Values of transverse speed of sound, elastic constant C44 and basal-plane lattice thermal conductivity at 300 K for 7 crystals that contain gallium follow. They were calculated with PET-MAD-S 1.6 in UPET 0.3.1.

```
crystal            transverse speed of sound (km/s)  C44 (GPa)  basal-plane lattice thermal conductivity at 300 K (W/(m K))
GaAgSe2 (I-42d)                                1.75         22                                                         1.02
GaCuSe2 (I-42d)                                2.25         38                                                         6.13
Al2GaSbAs2 (P3m1)                              2.83         32                                                        29.19
Al4GaAs5 (I-4)                                 3.16         52                                                        42.52
ScGaN2 (P3m1)                                  3.65         59                                                        52.83
Al4GaP5 (I-4)                                  4.21         63                                                        40.28
Al3GaInN5 (R3m)                                4.60         83                                                       106.16
```

The elastic constant C44 is highest for Al3GaInN5 (83 GPa) and lowest for GaAgSe2 (22 GPa). A higher transverse speed of sound tends to go with a higher elastic constant C44, with some exceptions. Al2GaSbAs2 is an exception: its transverse speed of sound is higher than that of GaCuSe2 (2.83 km/s against 2.25 km/s), yet its elastic constant C44 is lower (32 GPa against 38 GPa).